# Results for crystals of space group R-3m that contain phosphorus: lattice parameter a and density

Using GFN1-xTB in tblite, we computed the lattice parameter a and density of 7 crystals of space group R-3m that contain phosphorus. The table summarizes these results. The mean atomic mass follows from the composition. It is not an output of the calculations.

| crystal | a (Å) | density (g/cm³) | mean atomic mass (u) |
|---|---|---|---|
| B4PN3 | 5.144 | 2.2 | 15 |
| InP | 4.235 | 4.4 | 73 |
| AlP | 3.992 | 2.1 | 29 |
| In4AsP3 | 3.825 | 6.6 | 78 |
| Al4AsP3 | 3.646 | 3.4 | 34 |
| Al2AsP | 3.640 | 4.0 | 40 |
| BP | 3.249 | 2.9 | 21 |

The lattice parameter a reaches its maximum of 5.144 Å for B4PN3. Its minimum, 3.249 Å, belongs to BP. Knowing the lattice parameter a of a crystal here does not indicate its density in any clear way.